This table covers 15 point defects in crystals that contain cadmium. Their outward shift of the neighbours, maximum shift of a host atom and defect formation energy were calculated with SevenNet-l3i5 using SevenNet 0.13.0.

| crystal | crystal structure | defect | mean outward shift of neighbours (Å) | max. shift of a host atom (Å) | defect formation energy (eV) |
|---|---|---|---|---|---|
| ScInCdO4 | R3m | Sc-on-Cd antisite, cell of 49 atoms | -0.184 | 0.27 | -5.476 |
| Mg2Zn3CdO6 | P3m1 | Zn-on-Cd antisite, cell of 48 atoms | -0.106 | 0.12 | -0.485 |
| In2CdSe4 | P-42m | In-on-Cd antisite, cell of 28 atoms | -0.036 | 0.05 | 0.006 |
| MgCd2O3 | P-3m1 | O vacancy (next to 3 Cd and 3 Mg), cell of 23 atoms | -0.009 | 0.20 | 3.724 |
| CaCdF4 | R-3m | Cd-on-Ca antisite, cell of 24 atoms | -0.001 | 0.01 | 5.235 |
| MgCdSn2O6 | Cm | O vacancy (site 5 of 6), cell of 29 atoms | -0.001 | 0.42 | 4.171 |
| MgZn3CdSe5 | Imm2 | Se vacancy (site 5 of 5), cell of 29 atoms | 0.001 | 0.83 | 3.271 |
| CdSbO3 | R3 | Sb vacancy (site 1 of 2), cell of 29 atoms | 0.024 | 2.85 | 1.848 |
| Cd2HgSeS2 | P3m1 | Hg-on-Cd antisite (next to 3 S and 1 Se), cell of 24 atoms | 0.024 | 0.04 | 0.969 |
| MgCd2Te2S | I-4m2 | Te-on-Cd antisite, cell of 30 atoms | 0.044 | 0.29 | 1.835 |
| ZnCd5Se4S2 | P3m1 | Se-on-S antisite (site 2 of 2), cell of 36 atoms | 0.090 | 0.09 | 0.039 |
| CdSnTe3 | R3m | Cd-on-Te antisite (next to 3 Cd and 3 Sn), cell of 35 atoms | 0.131 | 0.68 | -0.287 |
| MgZnCdO3 | P-3m1 | Mg vacancy, cell of 47 atoms | 0.141 | 0.16 | 6.753 |
| Mg3CdF8 | Cmmm | Mg vacancy (site 1 of 2), cell of 23 atoms | 0.197 | 0.28 | 12.014 |
| Zn5CdO6 | Pmm2 | Zn vacancy (site 2 of 3), cell of 23 atoms | 0.204 | 0.24 | 5.313 |

Between the Cd-on-Ca antisite in CaCdF4, at 0.01 Å, and the Sb vacancy in CdSbO3, at 2.85 Å, lie all other maximum shifts of a host atom of the table. No clear relation between maximum shift of a host atom and outward shift of the neighbours appears in this table.

Defect energies are given for neutral defects, with atoms exchanged with the pure elements.